### Elastic constant C44, lattice parameter a and elastic constant C12 for a set of crystals with the Heusler structure that contain mercury

The values in the table come from MACE-MPA-0 calculations in MACE 0.3.16 and give the elastic constant C44, lattice parameter a and elastic constant C12 of 6 crystals with the Heusler structure that contain mercury.

\begin{tabular}{lrrr}
\hline
crystal & C44 (GPa) & a (Å) & C12 (GPa) \\
\hline
TiHgPt2 & 22.9 & 6.5099 & 186.29 \\
ZrCu2Hg & 79.2 & 6.4207 & 104.60 \\
Ti2CdHg & 75.0 & 6.7223 & 97.58 \\
AgAuHg2 & 12.1 & 6.8727 & 69.16 \\
LuMgHg2 & 34.3 & 7.0965 & 47.51 \\
LiMg2Hg & 39.0 & 6.7761 & 35.59 \\
\hline
\end{tabular}

The lattice parameter a and the elastic constant C12 largely run against each other: a larger lattice parameter a usually comes with a lower elastic constant C12. An exception is TiHgPt2: its lattice parameter a of 6.5099 Å is larger than that of ZrCu2Hg (6.4207 Å), while its elastic constant C12 of 186.29 GPa is higher than that of ZrCu2Hg (104.60 GPa). LuMgHg2 has the largest lattice parameter a in the table, 7.0965 Å, and ZrCu2Hg has the smallest, 6.4207 Å.